The table lists the electron affinity and net spin moment per atom of 8 films that contain oxygen. All values were calculated with PBE in SIESTA 5.4.2. Structures: relaxed first with PBEsol, a separate method.

```
crystal          crystal structure   film  electron affinity (eV)  net moment per atom (μB)
VCrO4(110)                    Cmcm  4.6 Å                    6.16                     0.500
TiVO4(010)                      Pc  4.6 Å                    4.98                     0.167
NbVO4(010)                  P2_1/c  4.7 Å                    4.95                     0.333
TiNbO4(010)                   Pnc2  9.3 Å                    4.55                     0.000
TaCrO4(010)                   Cmmm  6.6 Å                    4.36                     0.500
Ti3O5(001)                    Cmcm  5.0 Å                    3.76                     0.000
MgNiO2(11-20)                 R-3m  4.5 Å                    3.56                     0.333
Na2LiNi3O6(001)                P-1  6.2 Å                    3.11                     0.250
```

For the 3 crystals that contain titanium, the net spin moment per atom averages 0.056 μB. The remaining crystals average 0.383 μB. The electron affinity does not predict the net spin moment per atom here. No clear tendency is visible.